**Crystals of space group Pn-3m: density and volume per atom**

The density and volume per atom of 8 crystals of space group Pn-3m were calculated with PBE in VASP 6.6.1 and are tabulated below. Mean atomic mass is fixed by the formula and needs no calculation.

```
crystal	mean atomic mass (u)	density (g/cm³)	volume per atom (Å³)
Bi3As2	155	7.5	34.5
Cd3TeO2	83	7.1	19.3
GaSb2	104	4.9	35.2
HfSi2B2	51	4.9	17.4
Ti3Ge2	58	4.5	21.3
TaSi2	79	4.4	30.0
Ti2Sn	71	3.5	33.7
TeS2	64	3.3	32.0
```

In most cases the mean atomic mass is higher where the volume per atom is larger. Although the volume per atom of TeS2 is larger than that of Cd3TeO2 (32.0 Å³ against 19.3 Å³), its mean atomic mass is lower (64 u against 83 u).